# Crystals of space group P-6m2: densities of states near the Fermi level

This table gives the densities of states near the Fermi level of 6 crystals of space group P-6m2. The figures were calculated, using rVV10 within VASP. Structural relaxation was carried out earlier with PBEsol and not repeated for these calculations. The mean atomic mass in the table is not a calculated result. It follows directly from the chemical formula.

```json
[
  {"crystal": "Pd4SiGe", "mean atomic mass (u)": 87.7, "DOS within 0.2 eV of the Fermi level (states/eV per atom)": 0.486},
  {"crystal": "Ir4SiGe", "mean atomic mass (u)": 144.9, "DOS within 0.2 eV of the Fermi level (states/eV per atom)": 0.487},
  {"crystal": "Ni2AsP", "mean atomic mass (u)": 55.8, "DOS within 0.2 eV of the Fermi level (states/eV per atom)": 0.496},
  {"crystal": "Ni4SiGe", "mean atomic mass (u)": 55.9, "DOS within 0.2 eV of the Fermi level (states/eV per atom)": 0.576},
  {"crystal": "Li2ZrMoO4", "mean atomic mass (u)": 33.1, "DOS within 0.2 eV of the Fermi level (states/eV per atom)": 0.632},
  {"crystal": "Pt4SiGe", "mean atomic mass (u)": 146.8, "DOS within 0.2 eV of the Fermi level (states/eV per atom)": 0.448}
]
```

There is a tendency, rather than a strict rule, for a higher mean atomic mass to accompany a lower density of states near the Fermi level. Compare Ir4SiGe with Pd4SiGe. The mean atomic mass is 144.9 u for Ir4SiGe and 87.7 u for Pd4SiGe, so Ir4SiGe has the higher mean atomic mass, but its density of states near the Fermi level is higher: 0.487 states/eV per atom against 0.486 states/eV per atom. Of the crystals listed, Li2ZrMoO4 has the highest density of states near the Fermi level (0.632 states/eV per atom) and Pt4SiGe the lowest (0.448 states/eV per atom). The series Ni4SiGe 0.576 states/eV per atom, Pd4SiGe 0.486 states/eV per atom, Pt4SiGe 0.448 states/eV per atom replaces one element by the next one down its group, and the density of states near the Fermi level drops each time.